For 8 crystals of three elements, the density and minimum direct gap were calculated with VASP at the PBEsol level. The results are given in the table.

```json
[
  {"crystal": "AlInAs2 (Pmn2_1)", "density (g/cm³)": 4.77, "minimum direct gap (eV)": 0.601},
  {"crystal": "CsHgBr3 (P6_3/mmc)", "density (g/cm³)": 5.51, "minimum direct gap (eV)": 1.581},
  {"crystal": "CsTaO3 (cubic perovskite)", "density (g/cm³)": 8.74, "minimum direct gap (eV)": 1.782},
  {"crystal": "SrCaSn (Pnma)", "density (g/cm³)": 4.04, "minimum direct gap (eV)": 0.271},
  {"crystal": "AgBiF4 (Cmmm)", "density (g/cm³)": 6.07, "minimum direct gap (eV)": 1.464},
  {"crystal": "NaYbSe2 (R-3m)", "density (g/cm³)": 6.09, "minimum direct gap (eV)": 2.822},
  {"crystal": "Tl3SbO3 (R3m)", "density (g/cm³)": 9.05, "minimum direct gap (eV)": 1.586},
  {"crystal": "Cu2AgCl3 (I-4m2)", "density (g/cm³)": 4.60, "minimum direct gap (eV)": 0.296}
]
```

A tendency is observed for the minimum direct gap to be larger where the density is higher. A departure from this tendency is seen for Tl3SbO3 and NaYbSe2. Although the density of Tl3SbO3 (9.05 g/cm³) is higher than that of NaYbSe2 (6.09 g/cm³), its minimum direct gap is smaller, at 1.586 eV against 2.822 eV. Among the crystals listed, the density is highest for Tl3SbO3, at 9.05 g/cm³, and lowest for SrCaSn, at 4.04 g/cm³. Although AgBiF4 and NaYbSe2 have almost equal densities (6.07 g/cm³ and 6.09 g/cm³), a clear difference in the minimum direct gap is found, with 1.464 eV against 2.822 eV.